# Results for crystals that contain tantalum: effective electron mass and formation energy

Calculated effective electron mass and formation energy for 6 crystals that contain tantalum are tabulated here. Method: LDA, program: ABINIT. Mean atomic mass comes from the formula alone, not from the calculations.

```
crystal,structure,electron mass (mₑ),formation energy (eV/atom),mean atomic mass (u)
Ta2PbO6,P-31m,0.85,-2.862,73.90
NaLiTa2O6,Cmmm,0.42,-2.992,48.78
Na2TaNbO6,R3,0.62,-2.918,41.58
Na2TaVO6,R3,1.44,-2.752,37.39
TaAlSiGeO8,I-4m2,0.93,-2.867,36.39
NaLiTaVO6,R3,2.20,-2.777,35.78
```

Of all entries, NaLiTaVO6 has the largest effective electron mass at 2.20 mₑ, while NaLiTa2O6 has the smallest at 0.42 mₑ. The effective electron mass and the formation energy tend to rise together, with some exceptions. Not every pair follows this. For TaAlSiGeO8 the effective electron mass is 0.93 mₑ, for Ta2PbO6 it is 0.85 mₑ, yet the formation energy of TaAlSiGeO8, at -2.867 eV/atom, is lower than the -2.862 eV/atom of Ta2PbO6.